CP2K 2026.2 was used to compute the lattice parameter b, band gap and lattice parameter a of 6 crystals of space group Cmm2 that contain tin with PBE. The table collects the results.

| crystal | b (Å) | band gap (eV) | a (Å) |
|---|---|---|---|
| TiSiSn2O8 | 6.569 | 1.764 | 6.55 |
| HfSiGeSnO8 | 6.585 | 1.690 | 6.46 |
| HfSiSn2O8 | 6.643 | 1.549 | 6.62 |
| Si5Sn2C | 7.835 | 0.000 | 7.68 |
| Si5GeSn2 | 8.199 | 0.184 | 8.17 |
| Si5Sn2Pb | 8.443 | 0.000 | 8.31 |

At the top for lattice parameter b stands Si5Sn2Pb, with 8.443 Å. At the bottom stands TiSiSn2O8, with 6.569 Å. In most cases, the crystal with the larger lattice parameter a also has the larger lattice parameter b. Not every crystal fits. TiSiSn2O8 has a larger lattice parameter a than HfSiGeSnO8, 6.55 Å against 6.46 Å. Yet its lattice parameter b is smaller, 6.569 Å against 6.585 Å. On average, the lattice parameter b is 6.599 Å for the 3 crystals that contain oxygen, and 8.159 Å for the others.

Calculations like these cannot tell whether every one of these crystals can actually be made. Some exist only on paper.